Selenium vacancies and their maximum shift of a host atom and outward shift of the neighbours

I ran 9 selenium vacancies through UPET 0.3.1 at the PET-OMat-S level. The table gives their maximum shift of a host atom and outward shift of the neighbours.

```
crystal     crystal structure                                                                defect  max. shift of a host atom (Å)  mean outward shift of neighbours (Å)
PbSe                   I4/mmm   Se vacancy, +1% biaxial strain in the (001) plane, cell of 31 atoms                          0.031                                 −0.03
PdSe2                    Pa-3                                          Se vacancy, cell of 23 atoms                          0.135                                  0.04
Mg2SeS                  P-4m2                                          Se vacancy, cell of 31 atoms                          0.277                                 −0.28
MgZn3Se2S2               P3m1                  Se vacancy (next to 3 Mg and 1 Zn), cell of 31 atoms                          0.345                                 −0.24
Zn3SeS2                  P3m1                                          Se vacancy, cell of 23 atoms                          0.412                                 −0.22
Zn4SeS3                  Amm2                                          Se vacancy, cell of 47 atoms                          0.707                                 −0.23
CdCu2SnSe4              I-42m                                          Se vacancy, cell of 31 atoms                          0.738                                  0.33
Zn4CdSe5                  R3m                            Se vacancy (site 4 of 5), cell of 29 atoms                          0.795                                 −0.23
ZnSe                 wurtzite  Se vacancy, +2% biaxial strain in the (0001) plane, cell of 35 atoms                          0.912                                 −0.09
```

I see no clear link between outward shift of the neighbours and maximum shift of a host atom in this table. The Se vacancy in Mg2SeS has the smallest outward shift of the neighbours here, −0.28 Å. At the other end is the Se vacancy in CdCu2SnSe4, with 0.33 Å.